# Calculated longitudinal speed of sound, maximum zone-centre phonon frequency without LO shift and minimum optical phonon frequency of crystals of three elements

Here are the longitudinal speed of sound, maximum zone-centre phonon frequency without LO shift and minimum optical phonon frequency I calculated for 19 crystals of three elements, using PBE as implemented in the unnamed code.

| crystal | structure | longitudinal speed of sound (km/s) | max. phonon at Γ, no LO shift (cm⁻¹) | min. optical phonon at Γ (cm⁻¹) |
|---|---|---|---|---|
| Zr3Ge3N8 | R-3m | 7.39 | 741 | −76.5 |
| HfNbO4 | Cmmm | 6.70 | 735 | 107.2 |
| Zr2N2O | I4/mmm | 6.92 | 729 | 168.6 |
| YFeO3 | cubic perovskite | 6.79 | 699 | −119.6 |
| Sc4AlN5 | C2/m | 9.76 | 640 | 190.0 |
| Al2PN | P3m1 | 8.37 | 629 | 147.9 |
| YGaO3 | R3c | 6.04 | 629 | 154.1 |
| Zr2HfN3 | P2/m | 6.97 | 505 | 107.0 |
| Sc2CN | P4/mmm | 9.00 | 505 | 236.1 |
| AlGa4As5 | I-4m2 | 4.93 | 367 | 58.4 |
| K2TiAs2 | Ibam | 3.43 | 360 | 56.5 |
| Li2MgSn | P4/mmm | 4.21 | 342 | 116.9 |
| Mg4TeSe3 | R3m | 4.29 | 313 | 34.5 |
| Hf3TiSe8 | Pmm2 | 2.08 | 300 | 28.1 |
| FeHgPt2 | P4/mmm | 3.59 | 244 | 52.6 |
| Lu2Ga8Cu | P4/mmm | 3.79 | 211 | 56.6 |
| Pt2SiGe | P4/mmm | 3.71 | 167 | −63.3 |
| CuAgSn | I4/mmm | 3.22 | 166 | 57.8 |
| LuPtBi | half-Heusler | 3.36 | 120 | 111.9 |

The longitudinal speed of sound and the maximum zone-centre phonon frequency without LO shift broadly go together here, so that a higher longitudinal speed of sound usually comes with a higher maximum zone-centre phonon frequency without LO shift. An example that does not follow the pattern is Sc2CN, whose longitudinal speed of sound of 9.00 km/s exceeds the 6.70 km/s of HfNbO4, while the maximum zone-centre phonon frequency without LO shift of Sc2CN (505 cm⁻¹) is lower than that of HfNbO4 (735 cm⁻¹). The same happens with Sc4AlN5 and Zr3Ge3N8. At 9.76 km/s, Sc4AlN5 has a higher longitudinal speed of sound than Zr3Ge3N8 (7.39 km/s), but its maximum zone-centre phonon frequency without LO shift (640 cm⁻¹) is still lower than that of Zr3Ge3N8 (741 cm⁻¹). Negative values in the phonon table are imaginary frequencies rather than real ones. Wherever they turn up, the structure cannot be stable in this form.